All values in the following table come from PBEsol calculations in the unnamed code and give the distance to the site's neighbours, change in volume per atom and maximum gap near the Fermi level of 10 point defects in crystals that contain beryllium.

\begin{tabular}{lrrrrr}
\hline
crystal & crystal structure & defect & mean distance to neighbours (Å) & change in volume (\%) & max. gap near the Fermi level (eV) \\
\hline
CsBe2BO3F2 & R32 & Cl-doped, cell of 36 atoms & 1.7919 & 3.7 & 5.75 \\
BeSiN2 & Pna2\_1 & Ge-doped, cell of 32 atoms & 1.8426 & 1.2 & 4.92 \\
BeO & P4\_2/mnm & As-doped, cell of 32 atoms & 2.0550 & 7.7 & 3.17 \\
BeS & zinc blende & Si-doped, cell of 54 atoms & 2.2398 & 0.8 & 1.11 \\
BeAg2SnS4 & I-4 & Ge-doped, cell of 32 atoms & 2.2572 & -1.7 & 0.95 \\
Mg2Zn2BeS5 & R3m & Cl-doped, cell of 40 atoms & 2.4538 & 1.0 & 2.48 \\
BeTe & zinc blende & Cl-doped, cell of 54 atoms & 2.4861 & -0.6 & 1.66 \\
BeSe & zinc blende & 6.25\% I & 2.5456 & 1.9 & 2.13 \\
BeCd5Se3S3 & P3m1 & Cl-doped, cell of 48 atoms & 2.7231 & 1.2 & 0.44 \\
ZnBeTe2 & I-42d & Ga-doped, cell of 32 atoms & 2.7479 & 1.0 & 0.92 \\
\hline
\end{tabular}

Sorting the table by distance to the site's neighbours shows the maximum gap near the Fermi level mostly falling, so crystals with a larger distance to the site's neighbours usually have a smaller maximum gap near the Fermi level. One exception to this is BeSe with 6.25% I, which has a larger distance to the site's neighbours than Ge-doped BeAg2SnS4 (2.5456 Å against 2.2572 Å), yet its maximum gap near the Fermi level of 2.13 eV is larger than the 0.95 eV of Ge-doped BeAg2SnS4. Looking at the distance to the site's neighbours, the values span from 1.7919 Å for Cl-doped CsBe2BO3F2 to 2.7479 Å for Ga-doped ZnBeTe2.